### Zinc-doped crystals and their calculated substitution energy, change in volume per atom and distance to the site's neighbours

The following table summarises the substitution energy, change in volume per atom and distance to the site's neighbours of 12 zinc-doped crystals, each calculated with PET-OMat-S as implemented in UPET 0.3.1.

```
crystal,crystal structure,defect,substitution energy (eV),change in volume (%),mean distance to neighbours (Å)
In,bcc,"Zn-doped, cell of 32 atoms",0.3,-0.995,3.1016
Ag,hcp,"Zn-doped, cell of 36 atoms",-0.2,-0.408,2.9055
AuPt,P4/mmm,"Zn-doped, cell of 24 atoms",-0.9,-0.741,2.8721
Cd3TeSeS,P3m1,"Zn-doped, cell of 36 atoms",0.1,-1.205,2.5350
Al2Ga5As6P,R3m,"Zn-doped, cell of 42 atoms",0.8,-0.129,2.4628
CoSi2,fluorite,"Zn-doped, cell of 24 atoms",2.3,2.599,2.4616
AlGa5As5P,Pm,"Zn-doped, cell of 24 atoms",0.5,-0.284,2.4487
GaInAsP,P3m1,"Zn-doped, cell of 32 atoms",0.0,-2.033,2.4358
BaMgF4,Cmc2_1,"Zn-doped, cell of 24 atoms",3.6,0.799,2.0784
Al2Ga3InN6,P-4m2,"Zn-doped, cell of 48 atoms",0.3,-0.921,2.0523
Al2O3,R3m,"Zn-doped, cell of 35 atoms",6.0,2.089,1.9688
Li3BN2,P4_2/mnm,"Zn-doped, cell of 24 atoms",4.9,6.734,1.7752
```

In most cases, a larger change in volume per atom goes together with a higher substitution energy. Zn-doped Ag is an exception to this trend: its change in volume per atom is larger than that of Zn-doped In (−0.408 % against −0.995 %), yet its substitution energy is lower (−0.2 eV against 0.3 eV). The comparison of Zn-doped AuPt with Zn-doped Cd3TeSeS gives a further counterexample. The change in volume per atom is larger for Zn-doped AuPt (−0.741 %) than for Zn-doped Cd3TeSeS (−1.205 %), while the substitution energy is lower for Zn-doped AuPt (−0.9 eV) than for Zn-doped Cd3TeSeS (0.1 eV).

We consider neutral defects only, and their energies are for atoms exchanged with the pure elements.